**Effective electron mass and band gap across crystals that contain aluminium**

For 6 crystals that contain aluminium we have calculated the effective electron mass and band gap with AK13, using VASP, and the results are collected in the following table. The starting point for these calculations was a set of structures already relaxed with PBEsol.

\begin{tabular}{lrrr}
\hline
crystal & structure & electron mass (mₑ) & band gap (eV) \\
\hline
Li3Al2GaO6 & C2/m & 0.69 & 6.6 \\
Li3AlGa2O6 & C2/m & 0.59 & 5.8 \\
ScAl2InN4 & P3m1 & 0.43 & 2.4 \\
YAl2InN4 & P3m1 & 0.36 & 2.3 \\
AlInSe2 & C2/c & 0.28 & 0.6 \\
AlInS2 & C2/c & 0.24 & 1.0 \\
\hline
\end{tabular}

The band gap ranges from 0.6 eV for AlInSe2 up to 6.6 eV for Li3Al2GaO6. The table suggests that the effective electron mass generally follows the band gap: crystals whose band gap is larger mostly have an effective electron mass that is larger too. AlInS2 is one case that doesn't fit. Its band gap of 1.0 eV is larger than the 0.6 eV of AlInSe2. Its effective electron mass of 0.24 mₑ is smaller than the 0.28 mₑ of AlInSe2.